## Crystals of two elements and their calculated formation energy and lattice thermal conductivity at 300 K

For 8 crystals of two elements, the formation energy and lattice thermal conductivity at 300 K were obtained from PBEsol calculations in the unnamed code and are collected in the following table.

```
crystal,structure,formation energy (eV/atom),lattice thermal conductivity at 300 K (W/(m K))
CaF2,fluorite,-3.9563,8.78
SiO2,P3_221,-2.8521,5.06
Ga2O3,R3m,-1.8611,7.57
GeO2,rutile,-1.7464,39.21
AlN,R3m,-1.4589,203.34
GaN,wurtzite,-0.5875,224.69
GaN,R3m,-0.5843,157.52
InN,R3m,0.0091,78.50
```

The lowest lattice thermal conductivity at 300 K is obtained for SiO2, with 5.06 W/(m K), and the highest for GaN (wurtzite), with 224.69 W/(m K). Crystals with a higher lattice thermal conductivity at 300 K tend to have a higher formation energy as well. This tendency does not hold for AlN and InN. Although AlN has the higher lattice thermal conductivity at 300 K of the two (203.34 W/(m K) against 78.50 W/(m K)), its formation energy, -1.4589 eV/atom, is lower than that of InN, 0.0091 eV/atom. The series AlN 203.34 W/(m K), GaN (R3m) 157.52 W/(m K), InN 78.50 W/(m K) differs by a single element taken from successive rows of one group, and the lattice thermal conductivity at 300 K falls at every step.